Crystals that contain hafnium, computed birefringence, effective electron mass and elastic constant C12

The table lists birefringence, effective electron mass and elastic constant C12 for 11 crystals that contain hafnium. All values were calculated with PBEsol in VASP 6.6.1.

| crystal | structure | birefringence, extraordinary less ordinary index | electron mass (mₑ) | C12 (GPa) |
|---|---|---|---|---|
| HfGaAu | half-Heusler | 0.000 | 0.4 | 113.0 |
| HfTiPb2O6 | R3m | −0.072 | 1.1 | 116.4 |
| CaHf2PbO6 | P4/mmm | −0.019 | 0.6 | 82.5 |
| Mg2HfSnO6 | R3 | −0.018 | 0.4 | 121.7 |
| Sr2HfTiO6 | P4mm | −0.068 | 0.6 | 117.9 |
| Ba2ZrHfO6 | Fm-3m | 0.000 | 0.5 | 84.7 |
| Hf2SiGeO8 | I-4m2 | 0.088 | 0.5 | 81.2 |
| HfZnN2 | R-3m | −0.321 | 0.6 | 139.6 |
| BaSrHf2O6 | Fm-3m | 0.000 | 0.5 | 81.9 |
| HfGeO4 | I4_1/amd | 0.126 | 0.4 | 83.3 |
| Ba2HfTiO6 | Fm-3m | 0.000 | 0.6 | 100.1 |

Sorted by elastic constant C12, the crystals show a mostly falling birefringence. A crystal with a higher elastic constant C12 usually has a lower birefringence. HfGaAu and CaHf2PbO6 break the trend. The elastic constant C12 is higher for HfGaAu (113.0 GPa) than for CaHf2PbO6 (82.5 GPa). The birefringence is higher for HfGaAu (0.000) than for CaHf2PbO6 (-0.019). Mg2HfSnO6 and HfTiPb2O6 likewise do not follow the tendency. For Mg2HfSnO6, the elastic constant C12 is 121.7 GPa. For HfTiPb2O6, it is 116.4 GPa. The birefringence is -0.018 for Mg2HfSnO6 and -0.072 for HfTiPb2O6. So Mg2HfSnO6 has the higher elastic constant C12, but its birefringence is higher.